Listed below are 9 point defects in crystals that contain chromium together with their maximum atomic spin moment, distance to the site's neighbours and change in volume per atom, as calculated with r2SCAN using VASP.

```
crystal    crystal structure                      defect  max. spin moment of an atom (μB)  mean distance to neighbours (Å)  change in volume (%)
TiCrB4                P6/mmm                     6.25% C                              2.44                           1.6940                  -0.2
CrBO3                   R-3c   P-doped, cell of 40 atoms                              2.92                           1.8193                   3.9
MgCr4CoO8              F-43m                     12.5% N                              2.90                           1.9452                  -0.9
MgCr2O4             I4_1/amd  Zn-doped, cell of 28 atoms                              2.83                           1.9635                  -0.1
Sr2HfCrO6              Fm-3m  Sc-doped, cell of 40 atoms                              1.75                           2.0240                   2.5
ZrCrO3                  Pnma                     8.33% N                              3.64                           2.0391                  -3.5
Cr2HgS4               spinel  Ga-doped, cell of 28 atoms                              3.11                           2.3384                  -1.5
Cr2Se3                   R-3                      25% Co                              3.13                           2.4723                  -6.1
CrSi2                 P6_222  Re-doped, cell of 27 atoms                              0.56                           2.5539                   1.7
```

The largest change in volume per atom in the table belongs to P-doped CrBO3 (3.9 %), the smallest to Cr2Se3 with 25% Co (-6.1 %). Crystals with a larger maximum atomic spin moment tend to have a smaller change in volume per atom. One counterexample is P-doped CrBO3, whose maximum atomic spin moment of 2.92 μB is larger than that of TiCrB4 with 6.25% C (2.44 μB). Its change in volume per atom of 3.9 % is nevertheless larger than the -0.2 % found for TiCrB4 with 6.25% C. The change in volume per atom of Ga-doped Cr2HgS4 is -1.5 % and that of Cr2Se3 with 25% Co is -6.1 %, a clear difference, even though their maximum atomic spin moment is nearly equal at 3.11 μB and 3.13 μB.